For 10 crystals of space group R3m that contain carbon, density and lattice parameter a were calculated with CHGNet 0.3.0, using the chgnet package. The results are tabulated below. Unlike the other columns, mean atomic mass is fixed by the formula.

| crystal | mean atomic mass (u) | density (g/cm³) | a (Å) |
|---|---|---|---|
| NaCNO | 16.25 | 1.8 | 3.67 |
| SiC | 20.05 | 3.2 | 3.10 |
| NbSi6C7 | 24.68 | 3.7 | 3.12 |
| Si6SnC7 | 26.52 | 3.9 | 3.15 |
| Si2GeC | 35.20 | 4.0 | 3.31 |
| Zr2Ti2CN3 | 41.53 | 6.2 | 3.17 |
| Zr2Nb3C2N3 | 52.72 | 7.5 | 3.20 |
| HfTiSiC | 66.61 | 7.6 | 3.22 |
| HfVSiC | 67.38 | 8.2 | 3.12 |
| ZrHfCN | 73.93 | 9.9 | 3.26 |

Lattice parameter a is largest for NaCNO, at 3.67 Å, and smallest for SiC, at 3.10 Å. Lattice parameter a and mean atomic mass show no clear relation in this table. Averaged over the 6 crystals that contain silicon, lattice parameter a is 3.17 Å. Over the remaining crystals it is 3.33 Å. Calculations of this kind leave open whether each crystal can be made. Some of them exist only on paper.